### Summary of substitution energy and distance to the site's neighbours across hafnium-doped crystals

The table below gives the substitution energy and distance to the site's neighbours of 11 hafnium-doped crystals, all calculated with PET-OMat-S in UPET.

```
crystal	crystal structure	defect	substitution energy (eV)	mean distance to neighbours (Å)
YHSe	P-6m2	Hf-doped, +0.5% biaxial strain in the (0001) plane, cell of 24 atoms	2.0	2.033
CdTe	zinc blende	Hf-doped, cell of 32 atoms	1.0	2.786
AlGaIn3Sb5	R3m	Hf-doped, cell of 40 atoms	0.8	2.810
ScInN2	R-3m	Hf-doped, cell of 28 atoms	0.4	2.225
Sc5In2N7	C2/m	Hf-doped, cell of 28 atoms	0.1	2.225
Sc4Ir7Si6	Im-3m	Hf-doped, cell of 34 atoms	0.1	2.878
TiSi	Pnma	Hf-doped, cell of 32 atoms	0.1	2.689
TiTaC2	Pmmn	Hf-doped, cell of 32 atoms	0.0	2.248
ZrV2	I4_1/amd	Hf-doped, −1.2% biaxial strain in the (001) plane, cell of 24 atoms	-0.1	3.062
TaNbVN3	R3	Hf-doped, cell of 24 atoms	-0.6	2.218
TiCdCl6	–	Hf-doped, sheet, cell of 32 atoms	-1.7	2.470
```

Hf-doped YHSe has the highest substitution energy in the table, at 2.0 eV, and Hf-doped TiCdCl6 the lowest, at -1.7 eV. The substitution energy and the distance to the site's neighbours seem to vary quite independently of each other in these crystals. The mean substitution energy is -0.5 eV for the 3 crystals that contain titanium and 0.5 eV for all the others. For clarity, the defects are neutral and their energies assume atoms are exchanged with the pure elements.